Calculated surface energy and work function for films that contain sulfur

The surface energy and work function of 11 films that contain sulfur were computed at the PBEsol level with Quantum ESPRESSO. The table below collects the results.

| crystal | crystal structure | film | surface energy (J/m²) | work function (eV) |
|---|---|---|---|---|
| OsS2(100) | Pnnm | 9.0 Å | 2.345 | 4.989 |
| RuS2(100) | Pnnm | 6.8 Å | 2.050 | 5.049 |
| HfSiS(100) | P4/nmm | 5.3 Å | 1.953 | 4.455 |
| LiNbS2(10-10) | P6_3/mmc | 8.7 Å | 1.584 | 4.440 |
| TiS(10-10) | NiAs type | 11.1 Å | 1.313 | 4.019 |
| Hf3Sb2S3(10-10) | P-62m | 12.5 Å | 1.241 | 4.421 |
| InS(010) | Pnnm | 16.0 Å | 0.782 | 4.357 |
| CdS(110) | rock salt | 17.2 Å | 0.722 | 5.104 |
| NiS2(110) | Pa-3 | 7.8 Å | 0.718 | 5.163 |
| PdSeS(001) | P2_1/c | 8.4 Å | 0.616 | 4.904 |
| Hf3S4(001) | C2/m | 16.9 Å | 0.547 | 3.600 |

The calculated work function was largest for NiS2(110) (5.163 eV) and smallest for Hf3S4(001) (3.600 eV). In these results, surface energy and work function did not appear to be related in any clear way. Averaged over the 3 crystals that contain hafnium, the work function was 4.159 eV. For the remaining crystals the mean was 4.753 eV.